Calculated values of ionisation energy, electron affinity and band gap for films with (100) faces

Calculations with WC in SIESTA 5.4.2 yield the ionisation energy, electron affinity and band gap for 17 films with (100) faces. These values make up the table.

```json
[
  {"crystal": "LiCuO2(100)", "crystal structure": "C2/m", "film": "5.0 Å", "ionisation energy (eV)": 6.084, "electron affinity (eV)": 5.838, "band gap (eV)": 0.2},
  {"crystal": "NaZnSb(100)", "crystal structure": "P4/nmm", "film": "8.8 Å", "ionisation energy (eV)": 3.226, "electron affinity (eV)": 2.937, "band gap (eV)": 0.3},
  {"crystal": "GeSnO4(100)", "crystal structure": "Cmmm", "film": "12.9 Å", "ionisation energy (eV)": 7.894, "electron affinity (eV)": 7.441, "band gap (eV)": 0.5},
  {"crystal": "Zn3Hg3Cl2F10(100)", "crystal structure": "–", "film": "10 Å, Cl at the surface", "ionisation energy (eV)": 6.527, "electron affinity (eV)": 5.906, "band gap (eV)": 0.6},
  {"crystal": "Zn3Hg3H2F10(100)", "crystal structure": "–", "film": "10 Å, H at the surface", "ionisation energy (eV)": 5.606, "electron affinity (eV)": 4.973, "band gap (eV)": 0.6},
  {"crystal": "AlIn2N3(100)", "crystal structure": "–", "film": "10 Å, In at the surface", "ionisation energy (eV)": 5.219, "electron affinity (eV)": 4.317, "band gap (eV)": 0.9},
  {"crystal": "Si3Sn(100)", "crystal structure": "Pmn2_1", "film": "8.1 Å, H-capped", "ionisation energy (eV)": 4.654, "electron affinity (eV)": 3.555, "band gap (eV)": 1.1},
  {"crystal": "LiAg2Br3(100)", "crystal structure": "Cmmm", "film": "8.4 Å", "ionisation energy (eV)": 5.110, "electron affinity (eV)": 3.964, "band gap (eV)": 1.1},
  {"crystal": "GaIn2P3(100)", "crystal structure": "I-4m2", "film": "8.1 Å", "ionisation energy (eV)": 5.075, "electron affinity (eV)": 3.914, "band gap (eV)": 1.2},
  {"crystal": "Y2Si3N4O3(100)", "crystal structure": "P-42_1m", "film": "7.6 Å", "ionisation energy (eV)": 4.315, "electron affinity (eV)": 2.924, "band gap (eV)": 1.4},
  {"crystal": "In3As2N(100)", "crystal structure": "Imm2", "film": "4.0 Å", "ionisation energy (eV)": 5.248, "electron affinity (eV)": 3.586, "band gap (eV)": 1.7},
  {"crystal": "Mg3ZnSn2O6(100)", "crystal structure": "–", "film": "13 Å, Sn at the surface", "ionisation energy (eV)": 4.789, "electron affinity (eV)": 3.094, "band gap (eV)": 1.7},
  {"crystal": "AlInSbN3(100)", "crystal structure": "–", "film": "10 Å, Sb at the surface", "ionisation energy (eV)": 4.899, "electron affinity (eV)": 2.979, "band gap (eV)": 1.9},
  {"crystal": "TiO2(100)", "crystal structure": "rutile", "film": "11.6 Å", "ionisation energy (eV)": 7.513, "electron affinity (eV)": 5.487, "band gap (eV)": 2.0},
  {"crystal": "HfTiO4(100)", "crystal structure": "I-4m2", "film": "5.9 Å", "ionisation energy (eV)": 6.530, "electron affinity (eV)": 4.007, "band gap (eV)": 2.5},
  {"crystal": "LaVO4(100)", "crystal structure": "I4_1/amd", "film": "7.5 Å", "ionisation energy (eV)": 6.930, "electron affinity (eV)": 3.810, "band gap (eV)": 3.1},
  {"crystal": "K2HBrO(100)", "crystal structure": "P2_1/m", "film": "6.3 Å", "ionisation energy (eV)": 4.280, "electron affinity (eV)": 0.476, "band gap (eV)": 3.8}
]
```

The electron affinity is largest for GeSnO4(100) (7.441 eV). It is smallest for K2HBrO(100) (0.476 eV). Where the electron affinity is larger, the ionisation energy is usually higher too. The tendency does not hold for Zn3Hg3H2F10(100) and LaVO4(100). Although the electron affinity is larger for Zn3Hg3H2F10(100), at 4.973 eV compared with 3.810 eV, its ionisation energy of 5.606 eV is lower than the 6.930 eV of LaVO4(100).